For 12 crystals of space group P-3m1, the Poisson's ratio, shear modulus and elastic constant C12 were calculated with SevenNet-l3i5 in SevenNet and are given in the table.

| crystal | Poisson's ratio | shear modulus (GPa) | C12 (GPa) |
|---|---|---|---|
| NiRu5 | 0.36 | 78.59 | 224.04 |
| HfV2C3 | 0.27 | 159.60 | 193.21 |
| Ni2Pd | 0.34 | 64.22 | 124.48 |
| Al2Co9Ge | 0.36 | 48.24 | 114.47 |
| Sr3HfTi2O9 | 0.26 | 95.07 | 100.08 |
| Cr3NiAs4 | 0.32 | 43.73 | 96.42 |
| Ag8O3F | 0.38 | 26.78 | 78.21 |
| Gd8Se3SO8 | 0.29 | 49.51 | 75.79 |
| ScGa2InS6 | 0.37 | 21.64 | 65.00 |
| CuAu5Sn6 | 0.40 | 14.70 | 62.18 |
| Sr2MnSnO6 | 0.38 | 17.86 | 36.39 |
| Al3Te2S | 0.27 | 29.81 | 32.52 |

The highest shear modulus in the table belongs to HfV2C3, at 159.60 GPa, and the lowest to CuAu5Sn6, at 14.70 GPa. A higher elastic constant C12 mostly goes with a higher shear modulus in this table.

Ni2Pd and Sr3HfTi2O9 are one exception to this tendency: Ni2Pd has the higher elastic constant C12 (124.48 GPa against 100.08 GPa), yet its shear modulus is lower (64.22 GPa against 95.07 GPa). The tendency likewise fails for Cr3NiAs4 and Gd8Se3SO8. With 96.42 GPa, Cr3NiAs4 exceeds Gd8Se3SO8 (75.79 GPa) in elastic constant C12, yet the shear modulus of Cr3NiAs4 (43.73 GPa) is lower than that of Gd8Se3SO8 (49.51 GPa).